### Volume per atom and product of resistivity and mean free path of crystals that contain aluminium, calculated values

Calculated volume per atom and product of resistivity and mean free path of 11 crystals that contain aluminium are collected in the table. All values were obtained with r2SCAN in the unnamed code.

```
crystal	volume per atom (Å³)	resistivity × mean free path (×10⁻¹⁶ Ω m²)
AlCuMo (Imma)	13.45	18.48
AlGaCo2 (P4/mmm)	11.37	17.52
Al3Cu2Ru (P4/mmm)	13.08	15.59
Al3Pd2 (P-3m1)	15.89	14.44
TiAl2 (I4/mmm)	15.99	12.61
Al3Ni2Ru (P4/mmm)	12.32	11.71
AlCu (CsCl type)	12.92	10.05
TiAl3 (P4/mmm)	16.14	9.64
TiAl (CsCl type)	15.96	8.96
TiAl2 (P-3m1)	16.43	7.99
Al3Ag (Cmmm)	16.34	7.10
```

Where the product of resistivity and mean free path is larger, the volume per atom is usually smaller. AlCuMo departs from this trend. Its product of resistivity and mean free path is larger than that of Al3Ni2Ru (18.48 ×10⁻¹⁶ Ω m² against 11.71 ×10⁻¹⁶ Ω m²), yet its volume per atom is larger (13.45 Å³ against 12.32 Å³).